The table lists mean nearest-neighbour distance and maximum atomic spin moment for 10 crystals that contain cobalt, calculated with PBEsol in VASP 6.6.1. The mean atomic mass is not a calculated result. It follows from the formula.

| crystal | structure | mean nearest-neighbour distance (Å) | mean atomic mass (u) | max. spin moment of an atom (μB) |
|---|---|---|---|---|
| FeCoBi2O6 | P4mm | 1.971 | 63 | 3.35 |
| Co2NiCu | Pmm2 | 2.447 | 60 | 1.63 |
| FeCoNi5Pd | P4/mmm | 2.460 | 64 | 2.93 |
| AlCo2Rh | Immm | 2.468 | 62 | 1.58 |
| Co2Ru | P-3m1 | 2.470 | 73 | 1.34 |
| Fe4CoNiPt2 | Pmmm | 2.490 | 91 | 2.71 |
| Co2RhMo | P3m1 | 2.501 | 79 | 1.64 |
| Nb6Co7 | R-3m | 2.502 | 75 | 0.60 |
| MnFe3CoNiPt2 | Pmm2 | 2.525 | 91 | 3.24 |
| CoCuAg | P3m1 | 2.532 | 77 | 1.64 |

By and large, the crystals with the larger mean nearest-neighbour distance are also those with the higher mean atomic mass. CoCuAg and Fe4CoNiPt2 break the pattern. The mean nearest-neighbour distance of CoCuAg is larger (2.532 Å against 2.490 Å), but its mean atomic mass is lower (77 u against 91 u). For Co2Ru and Fe4CoNiPt2, mean nearest-neighbour distance is nearly equal (2.470 Å against 2.490 Å), while mean atomic mass differs clearly (73 u against 91 u).